# Point defects in crystals that contain selenium: distance to the site's neighbours, change in volume per atom, substitution energy and maximum gap near the Fermi level

Listed: distance to the site's neighbours, change in volume per atom, substitution energy and maximum gap near the Fermi level of 14 point defects in crystals that contain selenium, computed with PBEsol in VASP.

\begin{tabular}{lrrrrrr}
\hline
crystal & crystal structure & defect & mean distance to neighbours (Å) & change in volume (\%) & substitution energy (eV) & max. gap near the Fermi level (eV) \\
\hline
Mg3Te2Se & Imm2 & Zn-doped, cell of 30 atoms & 2.602 & -1.086 & 1.0 & 1.98 \\
Ga2BiSe4 & P4/nnc & Al-doped, cell of 28 atoms & 2.417 & 0.016 & -0.7 & 1.85 \\
Mg2SeS & R3m & In-doped, cell of 28 atoms & 2.702 & 1.953 & 2.6 & 1.74 \\
Cs2SiSe4 & C2/m & Al-doped, cell of 28 atoms & 2.392 & -0.901 & 0.3 & 1.62 \\
Mg4Te3Se & P-4m2 & As-doped, cell of 32 atoms & 2.625 & 0.186 & 2.6 & 1.60 \\
MgZnSe2 & P3m1 & P-doped, cell of 36 atoms & 2.376 & -0.631 & 2.3 & 1.54 \\
Zn6TeSe3S2 & Pm & P-doped, cell of 24 atoms & 2.296 & -1.426 & 1.6 & 0.98 \\
AlCuGeSe4 & I-4 & Zn-doped, cell of 35 atoms & 2.443 & -0.514 & 1.2 & 0.94 \\
Sn2SeO3 & R-3m & P-doped, cell of 24 atoms & 2.547 & 0.476 & 2.3 & 0.89 \\
MgPbSeS & R3m & Au-doped, cell of 28 atoms & 2.700 & 0.372 & 1.9 & 0.79 \\
Cd2SeS & P3m1 & Zn-doped, cell of 32 atoms & 2.429 & -1.443 & -0.2 & 0.67 \\
ZnCdSeS & P3m1 & Te-doped, cell of 36 atoms & 2.666 & 2.053 & 0.5 & 0.64 \\
Cd4Te3Se & P-43m & Bi-doped, cell of 32 atoms & 2.820 & 1.405 & 2.1 & 0.28 \\
Sn4Se3S5 & R3m & Bi-doped, cell of 24 atoms & 2.786 & 1.635 & 1.0 & 0.23 \\
\hline
\end{tabular}

Te-doped ZnCdSeS has the largest change in volume per atom in the table, at 2.053 %. Zn-doped Cd2SeS has the smallest, at -1.443 %. A larger distance to the site's neighbours mostly goes with a larger change in volume per atom here. Against this trend, the change in volume per atom of Zn-doped Mg3Te2Se (-1.086 %) is smaller than that of Al-doped Ga2BiSe4 (0.016 %), even though the distance to the site's neighbours of Zn-doped Mg3Te2Se (2.602 Å) is larger than that of Al-doped Ga2BiSe4 (2.417 Å). A further exception is found for Zn-doped Cd2SeS and P-doped MgZnSe2: Zn-doped Cd2SeS has the larger distance to the site's neighbours (2.429 Å against 2.376 Å), yet its change in volume per atom is smaller than that of P-doped MgZnSe2 (-1.443 % against -0.631 %).